Films that contain oxygen: surface energy, ionisation energy, band gap and electron affinity

For 10 films that contain oxygen, surface energy, ionisation energy, band gap and electron affinity were computed at the PBE level using GPAW 26.7.0 and are summarized in the table.

| crystal | crystal structure | film | surface energy (J/m²) | ionisation energy (eV) | band gap (eV) | electron affinity (eV) |
|---|---|---|---|---|---|---|
| HfTiO4(010) | Pc | 5.0 Å | 0.686 | 7.69 | 3.4 | 4.33 |
| SiGeN2O(010) | Cc | 5.7 Å | 1.732 | 6.35 | 2.0 | 4.38 |
| NaSbO3(10-11) | R-3 | 4.5 Å | 0.751 | 6.38 | 2.4 | 4.02 |
| InCuO2(11-20) | P6_3/mmc | 6.7 Å | 0.770 | 4.76 | 0.3 | 4.46 |
| SrCO3(110) | Pnma | 5.6 Å | 0.476 | 5.83 | 3.5 | 2.30 |
| CaO(110) | rock salt | 8.6 Å | 1.586 | 3.53 | 2.0 | 1.49 |
| Zn2CdO3(11-20) | P3m1 | 5.1 Å | 0.731 | 5.75 | 1.2 | 4.57 |
| PbSb2O6(11-20) | P-31m | 10.8 Å | 0.891 | 7.20 | 2.3 | 4.88 |
| HfSnO4(110) | I4_1/amd | 9.6 Å | 0.992 | 7.15 | 1.9 | 5.29 |
| Au2O3(010) | Fdd2 | 9.7 Å | 1.083 | 6.54 | 0.2 | 6.32 |

The data show a general trend of electron affinity falling with increasing band gap. HfTiO4(010) deviates from this trend: its band gap (3.4 eV) exceeds that of CaO(110) (2.0 eV), yet its electron affinity (4.33 eV) is larger than that of CaO(110) (1.49 eV).